Change in volume per atom and distance to the site's neighbours of point defects in crystals that contain oxygen, calculated values

The table below lists the change in volume per atom and distance to the site's neighbours of 13 point defects in crystals that contain oxygen. I calculated all values with PBE in VASP.

```json
[
  {"crystal": "Ba2CaIrO6", "crystal structure": "Fm-3m", "defect": "Ru-doped, cell of 40 atoms", "change in volume (%)": -0.42, "mean distance to neighbours (Å)": 1.94},
  {"crystal": "TiSnO4", "crystal structure": "I-4m2", "defect": "Ta-doped, cell of 30 atoms", "change in volume (%)": -0.38, "mean distance to neighbours (Å)": 1.99},
  {"crystal": "WMoO6", "crystal structure": "P4mm", "defect": "4.17% N", "change in volume (%)": 0.16, "mean distance to neighbours (Å)": 1.80},
  {"crystal": "Rb2Hf2O5", "crystal structure": "P4/mmm", "defect": "Ba-doped, cell of 36 atoms", "change in volume (%)": 0.25, "mean distance to neighbours (Å)": 3.21},
  {"crystal": "ReO3", "crystal structure": "ReO3 type", "defect": "Ta-doped, cell of 32 atoms", "change in volume (%)": 1.27, "mean distance to neighbours (Å)": 1.95},
  {"crystal": "GeSn3O8", "crystal structure": "Pmmm", "defect": "Sb-doped, cell of 24 atoms", "change in volume (%)": 1.70, "mean distance to neighbours (Å)": 2.02},
  {"crystal": "HfZn2O4", "crystal structure": "spinel", "defect": "Y-doped, cell of 28 atoms", "change in volume (%)": 1.76, "mean distance to neighbours (Å)": 2.14},
  {"crystal": "HfWO4", "crystal structure": "Cmmm", "defect": "25% Sb, −1% biaxial strain in the (001) plane", "change in volume (%)": 2.44, "mean distance to neighbours (Å)": 2.24},
  {"crystal": "ZrTiPb2O6", "crystal structure": "P4mm", "defect": "Lu-doped, cell of 40 atoms", "change in volume (%)": 2.53, "mean distance to neighbours (Å)": 2.18},
  {"crystal": "MgZnO2", "crystal structure": "P3m1", "defect": "Bi-doped, cell of 36 atoms", "change in volume (%)": 4.25, "mean distance to neighbours (Å)": 2.26},
  {"crystal": "Al2CO", "crystal structure": "Ima2", "defect": "As-doped, cell of 32 atoms", "change in volume (%)": 5.12, "mean distance to neighbours (Å)": 2.33},
  {"crystal": "ZrHfO4", "crystal structure": "P-4m2", "defect": "25% F", "change in volume (%)": 9.71, "mean distance to neighbours (Å)": 2.21},
  {"crystal": "NaCoO2", "crystal structure": "P6_3/mmc", "defect": "25% Pb", "change in volume (%)": 9.80, "mean distance to neighbours (Å)": 2.80}
]
```

The distance to the site's neighbours is largest for Ba-doped Rb2Hf2O5, with 3.21 Å, and smallest for WMoO6 with 4.17% N, with 1.80 Å. In most cases, the crystal with the larger distance to the site's neighbours also has the larger change in volume per atom.

I note an exception in Ba-doped Rb2Hf2O5 and Lu-doped ZrTiPb2O6: Ba-doped Rb2Hf2O5 has the larger distance to the site's neighbours (3.21 Å, against 2.18 Å for Lu-doped ZrTiPb2O6), while its change in volume per atom of 0.25 % is smaller than the 2.53 % of Lu-doped ZrTiPb2O6. Nearly the same distance to the site's neighbours does not mean the same change in volume per atom here: HfWO4 with 25% Sb has 2.24 Å and 2.44 %, ZrHfO4 with 25% F has 2.21 Å and 9.71 %.